Calculations with r2SCAN in GPAW 26.7.0 gave the formation energy and minimum direct gap of 18 crystals that contain germanium, which are listed in the table. No calculation was needed for the mean atomic mass, which followed from the formula.

| crystal | formation energy (eV/atom) | mean atomic mass (u) | minimum direct gap (eV) |
|---|---|---|---|
| SiGeO4 (C222_1) | -2.31 | 27 | 5.2 |
| SiGeN2O (P2_1) | -1.19 | 29 | 4.5 |
| Mg2SiGeN4 (Pc) | -1.02 | 26 | 4.4 |
| Y4HfGe3O14 (R-3m) | -3.11 | 44 | 4.3 |
| SiGe2SnO8 (P-1) | -2.02 | 35 | 2.7 |
| Hf3GeO8 (Pmmm) | -3.19 | 61 | 2.2 |
| Si4GeC5 (Imm2) | -0.19 | 25 | 1.7 |
| GePb2O6 (C222) | -0.88 | 65 | 1.2 |
| Si11Ge (P3m1) | 0.02 | 32 | 1.2 |
| Ge3Sn3N8 (Pm) | 0.11 | 49 | 1.2 |
| K3AuGe4 (Pmmn) | -0.31 | 76 | 1.1 |
| SiGe (Pmma) | 0.01 | 50 | 0.8 |
| Hf2NiPtGe2 (P-4m2) | -0.92 | 126 | 0.7 |
| Si3Ge5 (P3m1) | 0.02 | 56 | 0.7 |
| Si5Ge3 (Cmm2) | 0.01 | 45 | 0.6 |
| GaGe2SbTe5 (Cm) | -0.08 | 108 | 0.5 |
| Ge2Sb2Te3S2 (Cm) | -0.07 | 93 | 0.4 |
| RuGe (zinc blende) | 0.46 | 87 | 0.3 |

Where the minimum direct gap was larger, the formation energy was mostly lower. Not every pair followed it. Ge3Sn3N8 had a larger minimum direct gap than GaGe2SbTe5 (1.2 eV against 0.5 eV), but a formation energy of 0.11 eV/atom, which was higher than the -0.08 eV/atom of GaGe2SbTe5.

The mean formation energy was -2.12 eV/atom for the 6 crystals that contain oxygen and -0.16 eV/atom for the rest. At the two ends of the range of formation energy stood RuGe with 0.46 eV/atom and Hf3GeO8 with -3.19 eV/atom.